We calculate bulk modulus and maximum zone-centre phonon frequency without LO shift for 13 crystals that contain oxygen with CHGNet 0.3.0, using the chgnet package, and list them below.

| crystal | bulk modulus (GPa) | max. phonon at Γ, no LO shift (cm⁻¹) |
|---|---|---|
| ZrHfTa2O8 (C222) | 124.33 | 508 |
| LaPrV2O6 (P4/mmm) | 161.19 | 533 |
| TaSO (Cmmm) | 153.36 | 544 |
| ZrHfMo2O8 (C222) | 121.95 | 618 |
| Ca2VSbO6 (P2_1/c) | 130.52 | 622 |
| Ca2VGeO6 (P4/mmm) | 174.02 | 668 |
| Ba2TaRuO6 (Fm-3m) | 141.68 | 692 |
| HfV3O8 (P2/m) | 196.25 | 712 |
| CrReO6 (P4/mmm) | 153.72 | 726 |
| Ga2MoO6 (P4_2/mnm) | 146.09 | 737 |
| Ti3GeS4O (P-6m2) | 76.71 | 915 |
| HfWO5 (Pmma) | 198.03 | 957 |
| K4HfCO6 (Imm2) | 34.94 | 1353 |

Of all entries, K4HfCO6 shows the lowest bulk modulus, 34.94 GPa, and HfWO5 the highest bulk modulus, 198.03 GPa. Sorted by bulk modulus, the crystals show no clear pattern in maximum zone-centre phonon frequency without LO shift.